Calculated values of degree of spin polarisation near the Fermi level and net spin moment per atom are given for 7 crystals that contain ruthenium. The calculations used AM05 in SIESTA. Structures come from an earlier relaxation with PBE. The mean atomic mass column follows directly from each formula and was not calculated.

```
crystal	structure	degree of spin polarisation (%)	mean atomic mass (u)	net moment per atom (μB)
LaTiRuSnO6	F-43m	33	50.3	0.07
La2AlRuO6	I4/m	82	50.2	0.10
Ca2TaRuO6	I4/m	86	45.8	0.10
BaCaRu2O6	Amm2	7	47.6	0.35
Fe2NiRu	P4/mmm	24	67.9	1.68
CrRuCN	R3m	49	44.8	0.34
BaSrRu2O6	Imm2	16	52.3	0.35
```

Values of net spin moment per atom range from 0.07 μB for LaTiRuSnO6 to 1.68 μB for Fe2NiRu. On the whole, the degree of spin polarisation near the Fermi level falls as the net spin moment per atom rises. La2AlRuO6 and LaTiRuSnO6 run against this: La2AlRuO6 has the larger net spin moment per atom (0.10 μB against 0.07 μB), yet its degree of spin polarisation near the Fermi level is higher, 82 % against 33 %.